### Calculated values of band gap, ionisation energy and electron affinity, films with (110) faces

Values of band gap, ionisation energy and electron affinity were calculated for 7 films with (110) faces using revPBE+D3(BJ) in CP2K and are tabulated here. All structures had previously been relaxed with PBE.

```
crystal             crystal structure                    film  band gap (eV)  ionisation energy (eV)  electron affinity (eV)
SnSiO4(110)                  I4_1/amd                   9.3 Å            1.7                   7.897                     6.2
InAs(110)                 zinc blende                   8.7 Å            0.9                   4.857                     4.0
Na2Te(110)               antifluorite                  12.9 Å            2.1                   4.516                     2.4
KNaGeF6(110)                    F-43m                   8.8 Å            5.3                   8.251                     2.9
Sr3Ca6BiSb2P3(110)                  –  9 Å, Sb at the surface            0.4                   3.502                     3.1
Sr3Ca6BiAs2P3(110)                  –  9 Å, As at the surface            0.2                   3.337                     3.1
SrCa2BiP(110)                       –  9 Å, Bi at the surface            0.3                   3.544                     3.3
```

At 5.3 eV, the band gap of KNaGeF6(110) is the largest in the set. The band gap of Sr3Ca6BiAs2P3(110), 0.2 eV, is the smallest. There is a positive tendency: where the band gap is larger, the ionisation energy is usually higher. Compare Na2Te(110) and SnSiO4(110): the band gap is 2.1 eV for Na2Te(110) and 1.7 eV for SnSiO4(110), so Na2Te(110) has the larger band gap. Its ionisation energy is nevertheless lower, at 4.516 eV against 7.897 eV.